The work function and density of states near the Fermi level shown here for 7 films that contain platinum come from PBE calculations run in GPAW 26.7.0.

```
crystal        crystal structure                     film  work function (eV)  DOS within 0.2 eV of the Fermi level (states/eV per atom)
PdPt(101)                      –  11 Å, Pd at the surface                 5.4                                                      2.007
Au5Pt(100)                  C2/m                   14.2 Å                 4.9                                                      0.391
PtAs2(11-20)           CdI2 type                    9.0 Å                 4.8                                                      0.587
PdPtGe2(010)              Pmc2_1                   18.8 Å                 4.7                                                      0.453
NiPtSiGe(100)               P2_1                   14.6 Å                 4.7                                                      0.447
PdPtTe2(001)                C2/m                    6.8 Å                 4.5                                                      0.542
LiPt(11-20)              WC type                    6.9 Å                 3.6                                                      0.499
```

Work function ranges from 3.6 eV for LiPt(11-20) to 5.4 eV for PdPt(101). For this set of crystals, work function and density of states near the Fermi level vary without any clear connection.